Table of minimum direct gaps for crystals that contain arsenic

The table holds calculated minimum direct gaps. It covers 9 crystals that contain arsenic. The method is LDA, and the program is Elk 10.4.9. The input structures had been relaxed with PBE. The mean atomic mass follows directly from the formula of each crystal.

| crystal | structure | minimum direct gap (eV) | mean atomic mass (u) |
|---|---|---|---|
| BAs | zinc blende | 3.2 | 42.87 |
| Al3As2P | P3m1 | 1.8 | 43.63 |
| AlAs | zinc blende | 1.5 | 50.95 |
| AlAs | wurtzite | 1.6 | 50.95 |
| TaAsO4 | Cmmm | 1.2 | 53.31 |
| GaAlAs2 | P-4m2 | 0.6 | 61.64 |
| Ga2InAsP2 | I-4m2 | 0.3 | 65.19 |
| RuAs2 | Pnnm | 0.7 | 83.64 |
| LaAs | zinc blende | 1.3 | 106.92 |

The minimum direct gap ranges from 0.3 eV for Ga2InAsP2 to 3.2 eV for BAs. A larger minimum direct gap tends to go with a lower mean atomic mass. Compare LaAs with GaAlAs2. The minimum direct gap of LaAs, 1.3 eV, is larger than the 0.6 eV of GaAlAs2. The mean atomic mass of LaAs, 106.92 u, is higher than the 61.64 u of GaAlAs2. This goes against the tendency.